Band gap, effective electron mass and effective hole mass of crystals that contain zinc

The 6 crystals that contain zinc in the table below were treated with WC in FLEUR MaX-R8.1, and their calculated band gap, effective electron mass and effective hole mass are listed. Prior to these calculations, all structures were relaxed with PBE.

| crystal | structure | band gap (eV) | electron mass (mₑ) | hole mass (mₑ) |
|---|---|---|---|---|
| ZnGeN2 | R-3m | 0.62 | 0.5 | 0.635 |
| ZnPbTeSe | P3m1 | 0.67 | 0.4 | 0.376 |
| MgZnO2 | R-3m | 2.35 | 0.3 | 1.088 |
| MgZnO2 | P-4m2 | 1.80 | 0.3 | 0.792 |
| Zn2SeS | P-4m2 | 1.33 | 0.1 | 0.274 |
| Li4Zn4As3P | P-43m | 0.62 | 0.1 | 0.119 |

A larger effective hole mass is, on the whole, accompanied by a larger band gap. This tendency is not without exceptions. ZnGeN2 has a larger effective hole mass than Zn2SeS (0.635 mₑ against 0.274 mₑ), yet its band gap is smaller (0.62 eV against 1.33 eV).